### Calculated bulk modulus, shear modulus, mean nearest-neighbour distance and longitudinal speed of sound of crystals of space group R3m

Listed are 13 crystals of space group R3m together with their bulk modulus, shear modulus, mean nearest-neighbour distance and longitudinal speed of sound. The values were calculated in SevenNet with SevenNet-0.

```
crystal,bulk modulus (GPa),shear modulus (GPa),mean nearest-neighbour distance (Å),longitudinal speed of sound (km/s)
TiMoCN,260.0,58.49,2.124,6.93
CaZrO2F2,124.1,55.14,2.189,6.74
CaTiO2F2,126.3,28.59,2.082,6.58
HfVMoC2,244.0,74.16,2.132,6.03
CaHfO2F2,128.8,56.93,2.159,5.65
Zn4CdO5,119.8,30.54,2.014,5.31
SrZrNi2Sb2,64.0,25.03,2.665,3.90
MgZnCd2Se4,47.0,16.54,2.581,3.81
LaLuPCl,58.7,22.66,2.773,3.70
AlGa2InSb4,41.0,14.31,2.716,3.45
Si2Sn2Pb,47.6,11.69,2.644,3.42
Cd3PbSe4,38.4,8.80,2.718,3.00
YAgTeO,43.5,7.14,2.581,2.79
```

Taken as a whole, the data suggest that a higher longitudinal speed of sound is usually accompanied by a higher shear modulus. One departure from this pattern concerns CaZrO2F2 and HfVMoC2. The longitudinal speed of sound of CaZrO2F2 is higher (6.74 km/s against 6.03 km/s), while its shear modulus is lower (55.14 GPa against 74.16 GPa). A further exception is CaTiO2F2, whose longitudinal speed of sound is higher than that of CaHfO2F2 (6.58 km/s against 5.65 km/s), yet whose shear modulus, at 28.59 GPa, is lower than the 56.93 GPa found for CaHfO2F2.